Crystals that contain palladium: formation energy and volume per atom

The values of formation energy and volume per atom in the table come from MACE-MPA-0 calculations in MACE on 10 crystals that contain palladium. We derive the mean atomic mass from the formula, not from the calculations.

| crystal | formation energy (eV/atom) | mean atomic mass (u) | volume per atom (Å³) |
|---|---|---|---|
| InAgPdRe (F-43m) | 0.518 | 128.8 | 17.1 |
| Pd3Pt (P-6m2) | 0.011 | 128.6 | 15.6 |
| NiPd2IrGe2 (P-6m2) | −0.265 | 101.5 | 14.3 |
| InCuPd2 (P4/mmm) | −0.399 | 97.8 | 15.8 |
| LuZnAlPd (F-43m) | −0.634 | 93.4 | 17.6 |
| PdIrSi2 (P2_1/m) | −0.650 | 88.7 | 14.7 |
| NiPd3Pt4Si8 (Pm) | −0.613 | 86.4 | 14.7 |
| Co2Pd2SiGe (P-6m2) | −0.205 | 71.9 | 13.1 |
| NiPdSi2 (P2_1) | −0.392 | 55.3 | 12.7 |
| Co2NiPdSi3Ge (Pm) | −0.454 | 55.0 | 12.9 |

Crystals with a larger volume per atom mostly have a higher mean atomic mass as well. An exception is LuZnAlPd, whose volume per atom of 17.6 Å³ is larger than that of Pd3Pt (15.6 Å³), while its mean atomic mass, 93.4 u, is lower than that of Pd3Pt, 128.6 u. The table places LuZnAlPd at the top in volume per atom, with 17.6 Å³, and NiPdSi2 at the bottom, with 12.7 Å³.